For this exercise we take 6 films with (010) faces and tabulate their electron affinity and band gap, values that were calculated with r2SCAN using VASP. Before these calculations, the structures were relaxed with LDA, a different method.

<table>
<tr><th>crystal</th><th>crystal structure</th><th>film</th><th>electron affinity (eV)</th><th>band gap (eV)</th></tr>
<tr><td>Sc2AlIn3N6(010)</td><td>C2/m</td><td>14.3 Å</td><td>3.2</td><td>0.820</td></tr>
<tr><td>CdSb(010)</td><td>Pbca</td><td>12.2 Å</td><td>3.9</td><td>0.690</td></tr>
<tr><td>Ge2Sb2Se5(010)</td><td>Cm</td><td>11.2 Å</td><td>3.9</td><td>0.614</td></tr>
<tr><td>Sc2GeTe3Se(010)</td><td>Imm2</td><td>8.6 Å</td><td>4.1</td><td>0.335</td></tr>
<tr><td>Ge5Te4S(010)</td><td>Cm</td><td>6.1 Å</td><td>4.2</td><td>0.520</td></tr>
<tr><td>Ta2O5(010)</td><td>Cmmm</td><td>12.9 Å</td><td>4.5</td><td>1.363</td></tr>
</table>

The band gap ranges from 0.335 eV for Sc2GeTe3Se(010) up to 1.363 eV for Ta2O5(010). No clear connection between the band gap and the electron affinity can be read from these values. If we split the table, the 3 crystals that contain germanium come to a mean band gap of 0.490 eV, and the remaining ones to 0.958 eV.